Calculated density of states near the Fermi level and change in volume per atom for point defects in crystals that contain silicon

Here we look at 12 point defects in crystals that contain silicon. Their density of states near the Fermi level and change in volume per atom were calculated with PBEsol, using VASP 6.6.1, and are given in the table.

| crystal | crystal structure | defect | DOS within 0.4 eV of the Fermi level (states/eV per atom) | change in volume (%) |
|---|---|---|---|---|
| LaCeFe2Si2 | P4mm | Sr-doped, cell of 24 atoms | 1.33 | 0.826 |
| Si5Ge4Sn | R3m | 8.33% Sb | 0.18 | 1.592 |
| PdPt3Si3Ge | Pm | 8.33% Al | 0.25 | 0.189 |
| Si4GeC3 | P-43m | N-doped, cell of 32 atoms | 0.07 | −0.547 |
| TaWSi4 | C2/m | 25% Nb | 0.25 | 0.972 |
| PdPtSi2 | Pmn2_1 | 12.5% Zn | 0.28 | 0.119 |
| SiGeSn2 | P3m1 | 25% Ga | 0.19 | 0.610 |
| Pd2Pt2Si3Ge | Pm | 12.5% Au | 0.28 | 0.751 |
| BaSi2 | P6/mmm | Sr-doped, cell of 36 atoms | 0.52 | −0.713 |
| TaSi2 | P6_222 | 5.56% Ga | 0.29 | 0.628 |
| CoNiSi4 | Pmmn | Cu-doped, cell of 24 atoms | 0.20 | 1.812 |
| Si5Ge2Sn3 | Cm | 10% Sb | 0.19 | 3.730 |

The highest density of states near the Fermi level we found belongs to Sr-doped LaCeFe2Si2, at 1.33 states/eV per atom. The lowest belongs to N-doped Si4GeC3, at 0.07 states/eV per atom. We looked for a link between the density of states near the Fermi level and the change in volume per atom, but in this table there is no clear one. On average, the density of states near the Fermi level is 0.19 states/eV per atom for the 6 crystals that contain germanium and 0.48 states/eV per atom for the rest.